Point defects in crystals that contain selenium: density of states near the Fermi level and maximum atomic spin moment

Calculated quantities: density of states near the Fermi level and maximum atomic spin moment. Set: 7 point defects in crystals that contain selenium. Method: PBE. Program: CP2K 2026.2. Atomic positions and cell parameters were taken from a preceding rev-vdW-DF2 relaxation.

```
crystal     crystal structure                                                             defect  DOS within 0.4 eV of the Fermi level (states/eV per atom)  max. spin moment of an atom (μB)
CrPtSe4                 P-3m1                                Pt-on-Cr antisite, cell of 24 atoms                                                      0.803                               0.0
NbMoSe4                 P-6m2                                         Fe-doped, cell of 24 atoms                                                      0.575                               0.0
VSbSe4                  P-6m2  W-doped, +2% biaxial strain in the (0001) plane, cell of 24 atoms                                                      0.534                               1.2
ZrWTe2Se2                P3m1                                          V-doped, cell of 24 atoms                                                      0.386                               2.0
Pt3TeSe2S3                 Cm                                         Fe-doped, cell of 27 atoms                                                      0.325                               0.0
PtSnSe4                 P-3m1                                         Cr-doped, cell of 24 atoms                                                      0.217                               3.2
Pt2Se3S                    Pm                                         Cr-doped, cell of 24 atoms                                                      0.196                               3.2
```

The highest density of states near the Fermi level in the table belongs to the Pt-on-Cr antisite in CrPtSe4 (0.803 states/eV per atom), the lowest to Cr-doped Pt2Se3S (0.196 states/eV per atom). Crystals with a larger maximum atomic spin moment mostly have a lower density of states near the Fermi level. The tendency does not hold for W-doped VSbSe4 compared with Fe-doped Pt3TeSe2S3. Although the maximum atomic spin moment of W-doped VSbSe4 is larger (1.2 μB against 0.0 μB), its density of states near the Fermi level, 0.534 states/eV per atom, is higher than the 0.325 states/eV per atom of Fe-doped Pt3TeSe2S3.